Values of Debye temperature and elastic constant C11 in crystals that contain niobium

Here we report calculated Debye temperature and elastic constant C11 for 11 crystals that contain niobium. All values come from PET-MAD-S 1.6 calculations run in UPET 0.3.1. Not all of these crystals are necessarily accessible in practice, since calculations of this kind cannot show whether they can be made, and some exist only on paper.

| crystal | elastic Debye temperature (K) | C11 (GPa) |
|---|---|---|
| TaNbC2 (P4/mmm) | 515.41 | 402 |
| NbV3Rh12 (Im-3m) | 483.84 | 369 |
| Zr3Nb2C5 (I4/mmm) | 695.81 | 447 |
| HfNbSiC (R3m) | 412.32 | 265 |
| TaNbC2 (P3m1) | 509.87 | 405 |
| HfNb2VN4 (P-6m2) | 657.47 | 514 |
| ZrHfNb2N4 (P-6m2) | 636.95 | 484 |
| Nb2AsP (P-6m2) | 501.49 | 250 |
| Zr3HfNb4N8 (P-6m2) | 663.69 | 486 |
| Ta2NbWC4 (R3m) | 496.66 | 460 |
| Nb2Mo2CN3 (P3m1) | 696.77 | 469 |

Broadly, where the Debye temperature is higher, the elastic constant C11 is higher too. The trend does not hold for TaNbC2 (P4/mmm) and Ta2NbWC4. Although the Debye temperature of TaNbC2 (P4/mmm) is higher (515.41 K versus 496.66 K), its elastic constant C11 (402 GPa) is lower than that of Ta2NbWC4 (460 GPa). The tendency also fails for Zr3Nb2C5 compared with ZrHfNb2N4. The Debye temperature of Zr3Nb2C5 is higher (695.81 K against 636.95 K), and yet its elastic constant C11 is lower than that of ZrHfNb2N4 (447 GPa against 484 GPa). TaNbC2 (P3m1) and Nb2AsP have almost the same Debye temperature (509.87 K and 501.49 K) but a clearly different elastic constant C11: 405 GPa against 250 GPa. Looking at the elastic constant C11, the largest value belongs to HfNb2VN4 (514 GPa) and the smallest to Nb2AsP (250 GPa). Averaged over the 4 crystals that contain nitrogen, the elastic constant C11 is 488 GPa. For the remaining crystals it is 371 GPa.